## Crystals with the fluorite structure: computed lattice parameter a and density of states near the Fermi level

For 8 crystals with the fluorite structure, the lattice parameter a and density of states near the Fermi level were obtained from vdW-DF-cx calculations carried out in SIESTA, and the results are compiled below.

| crystal | a (Å) | DOS within 0.2 eV of the Fermi level (states/eV per atom) |
|---|---|---|
| RuSi2 | 5.68 | 0.774 |
| PtO2 | 5.00 | 0.528 |
| VH2 | 4.18 | 0.466 |
| GeSn2 | 6.96 | 0.394 |
| CoSi2 | 5.36 | 0.349 |
| NiSi2 | 5.44 | 0.297 |
| LuH2 | 4.97 | 0.191 |
| SnO2 | 5.15 | 0.023 |

The densities of states near the Fermi level range from 0.023 states/eV per atom for SnO2 to 0.774 states/eV per atom for RuSi2. The lattice parameters a are not ordered in any evident manner by the densities of states near the Fermi level.